### Calculated lattice parameter c and band gap for a set of crystals of space group C222

This screening covered 12 crystals of space group C222. Their lattice parameter c and band gap were computed with vdW-DF-C09 in SIESTA 5.4.2 and are collected in the table.

```
crystal       c (Å)  band gap (eV)
AuPdBi8       6.772          0.000
Zr2GeO6       6.558          4.441
AuPdSn8       6.550          0.000
Hf2GeO6       6.516          4.346
In8AuPd       6.440          0.000
Ti2GeO6       6.189          3.761
In6SbAsP4     6.070          0.000
Zn3Te2Se      5.917          1.217
Al6SbAsP4     5.659          1.129
Ga6SbAsP4     5.639          0.712
Al4Cu2AsPSe4  5.589          0.887
ZrGe2SnO8     5.511          1.631
```

AuPdBi8 has the largest lattice parameter c in the set, at 6.772 Å, while the smallest lattice parameter c belongs to ZrGe2SnO8, at 5.511 Å. We see no consistent pattern linking band gap to lattice parameter c among these crystals. The series Ti2GeO6 6.189 Å, Zr2GeO6 6.558 Å, Hf2GeO6 6.516 Å shows no steady trend in lattice parameter c down the group. Among the crystals that contain palladium, 3 in number, the mean lattice parameter c is 6.587 Å, against 5.961 Å among the others.